**Crystals of space group F-43m that contain bismuth, computed elastic constant C44, lattice parameter a and elastic constant C12**

This table covers 6 crystals of space group F-43m that contain bismuth. The columns give elastic constant C44, lattice parameter a and elastic constant C12, calculated with MACE-MPA-0 in MACE 0.3.16.

| crystal | C44 (GPa) | a (Å) | C12 (GPa) |
|---|---|---|---|
| BaNaTiBiO6 | 64.82 | 8.2185 | 66.15 |
| Au4PbBi | 18.23 | 8.1369 | 74.50 |
| CdPtRhBi | 29.15 | 6.7575 | 115.70 |
| NaPtRhBi | 50.55 | 6.6546 | 99.77 |
| AgPtRhBi | 42.42 | 6.6521 | 126.80 |
| LiNiRhBi | 43.82 | 6.2981 | 100.00 |

A larger lattice parameter a mostly goes with a lower elastic constant C12. Compare CdPtRhBi and NaPtRhBi. For CdPtRhBi, the lattice parameter a is 6.7575 Å, for NaPtRhBi it is 6.6546 Å. So the lattice parameter a of CdPtRhBi is larger. But the elastic constant C12 of CdPtRhBi, 115.70 GPa, is higher than that of NaPtRhBi, 99.77 GPa.